# Crystals of space group C222: transverse speed of sound, formation energy and lattice parameter c

For 10 crystals of space group C222, transverse speed of sound, formation energy and lattice parameter c were calculated with PBEsol using VASP 6.6.1. The results are given below.

| crystal | transverse speed of sound (km/s) | formation energy (eV/atom) | c (Å) |
|---|---|---|---|
| B6SbAsP4 | 5.74 | -0.159 | 4.677 |
| Ti2VGe6 | 3.85 | -0.432 | 6.681 |
| W2MoSi6 | 4.25 | -0.448 | 6.594 |
| Ta2MoSi6 | 4.31 | -0.563 | 6.526 |
| NbV2Si6 | 5.43 | -0.593 | 6.401 |
| NbMo2Si6 | 5.10 | -0.599 | 6.528 |
| ZrGe2SnO8 | 3.23 | -2.094 | 5.448 |
| WSi2O6 | 2.10 | -2.317 | 6.306 |
| HfSi2GeO8 | 3.53 | -2.598 | 5.182 |
| Zr3HfO8 | 2.67 | -3.550 | 5.648 |

In general, where the formation energy is higher, the transverse speed of sound is higher too. Compare Ti2VGe6 (formation energy -0.432 eV/atom, transverse speed of sound 3.85 km/s) with NbV2Si6 (formation energy -0.593 eV/atom, transverse speed of sound 5.43 km/s). Here the crystal with the higher formation energy has the lower transverse speed of sound. Another exception occurs for W2MoSi6 relative to NbMo2Si6. Formation energy: -0.448 eV/atom for W2MoSi6, -0.599 eV/atom for NbMo2Si6, so the formation energy of W2MoSi6 is higher. Transverse speed of sound: 4.25 km/s for W2MoSi6, 5.10 km/s for NbMo2Si6, so the transverse speed of sound of W2MoSi6 is lower.

It cannot be concluded from these calculations that all of these crystals can be made. Some exist only on paper.